The table lists minimum direct gap and electron affinity for 8 films with (100) faces, all calculated at the PBE level with SIESTA.

```
crystal          crystal structure             film  minimum direct gap (eV)  electron affinity (eV)
Si2Ge3Sn(100)                I-4m2  8.1 Å, H-capped                      1.0                   3.447
Al3Ga2As5(100)                Imm2            6.1 Å                      0.6                   4.765
Al2SbAs(100)                 P-4m2           14.8 Å                      1.1                   4.174
HfTiO4(100)                   Pmma            7.8 Å                      2.8                   4.255
HfO2(100)                 P4_2/nmc            7.1 Å                      3.8                   2.066
LiHgTe(100)                   Pnma            7.8 Å                      0.9                   3.532
SnSiO4(100)                P-42_1m            8.9 Å                      1.4                   5.974
AlGa2SbAs2(100)               Imm2            4.2 Å                      1.2                   3.734
```

Between HfO2(100) (2.066 eV) and SnSiO4(100) (5.974 eV) lies the whole spread of electron affinity in this table. The minimum direct gap and the electron affinity do not follow each other in any clear way here.